I ran PBE+D3(BJ) calculations in VASP for 15 point defects in crystals that contain sulfur. The table gives their maximum gap near the Fermi level, distance to the site's neighbours and change in volume per atom.

```
crystal,crystal structure,defect,max. gap near the Fermi level (eV),mean distance to neighbours (Å),change in volume (%)
W4Se3S5,Pm,12.5% In,0.3,2.6109,3.2
YBi2SbS6,Cm,8.33% Br,0.9,3.0833,2.9
SnSeS,P3m1,"Br-doped, cell of 27 atoms",0.8,2.8978,2.3
Mo2SeS3,P3m1,8.33% Sb,0.4,2.7247,1.1
Mo4Te3S5,Cm,12.5% Sc,0.2,2.6073,0.9
Mo4Se7S,P3m1,"Sb-doped, cell of 36 atoms",0.5,2.7544,0.5
Sn3Se4S2,P3m1,"Br-doped, cell of 36 atoms",0.4,2.8916,0.4
HfSnS4,P-3m1,"Zr-doped, cell of 24 atoms",0.8,2.5623,0.1
Mo2Se3S,P3m1,"W-doped, cell of 24 atoms",0.7,2.5254,0.1
WSeS,P-6m2,"As-doped, cell of 24 atoms",0.7,2.5431,0.0
ZrSeS,P3m1,"Cl-doped, cell of 27 atoms",0.5,2.6961,-0.5
MoS2,P6_3/mmc,"12.5% Nb, +1% biaxial strain in the (0001) plane",0.5,2.4308,-1.0
WMoSe3S,P3m1,"As-doped, −2% biaxial strain in the (0001) plane, cell of 24 atoms",0.6,2.5474,-1.3
ZrSn2S6,P-3m1,"Ta-doped, cell of 36 atoms",0.5,2.4868,-1.6
Ga3InSe3S,P3m1,"Si-doped, cell of 32 atoms",0.8,2.3816,-1.9
```

For change in volume per atom, W4Se3S5 with 12.5% In is at the top with 3.2 %. Si-doped Ga3InSe3S is at the bottom with −1.9 %. Crystals with a larger change in volume per atom mostly have a larger distance to the site's neighbours as well. It is a tendency, not a strict rule. W4Se3S5 with 12.5% In is one case that doesn't fit. Its change in volume per atom of 3.2 % is larger than the 0.4 % of Br-doped Sn3Se4S2. Its distance to the site's neighbours of 2.6109 Å is smaller than the 2.8916 Å of Br-doped Sn3Se4S2.